Computed minimum direct gaps across crystals that contain phosphorus

For 10 crystals that contain phosphorus, the minimum direct gaps were calculated with PBEsol using Quantum ESPRESSO, and the table gives the results. Before these calculations, all structures had been relaxed with r2SCAN. The mean atomic mass column is derived from each formula rather than computed.

| crystal | structure | minimum direct gap (eV) | mean atomic mass (u) |
|---|---|---|---|
| AlInP2 | R3m | 1.314 | 50.9 |
| B6P | R-3m | 2.435 | 13.7 |
| Al2InP3 | Pmm2 | 1.460 | 43.6 |
| AlP | wurtzite | 2.310 | 29.0 |
| BP | wurtzite | 2.692 | 20.9 |
| BaCdPF | P4/nmm | 1.045 | 74.9 |
| AlGa2As2P | Pm | 1.128 | 57.9 |
| GaP | wurtzite | 1.278 | 50.3 |
| InP | wurtzite | 0.557 | 72.9 |
| BPO4 | I-4 | 7.707 | 17.6 |

Where the mean atomic mass is higher, the minimum direct gap is usually smaller. AlInP2 and GaP run against this tendency: AlInP2 has the higher mean atomic mass (50.9 u against 50.3 u), yet its minimum direct gap is larger, 1.314 eV against 1.278 eV. The largest minimum direct gap in the table belongs to BPO4, at 7.707 eV, and the smallest to InP, at 0.557 eV.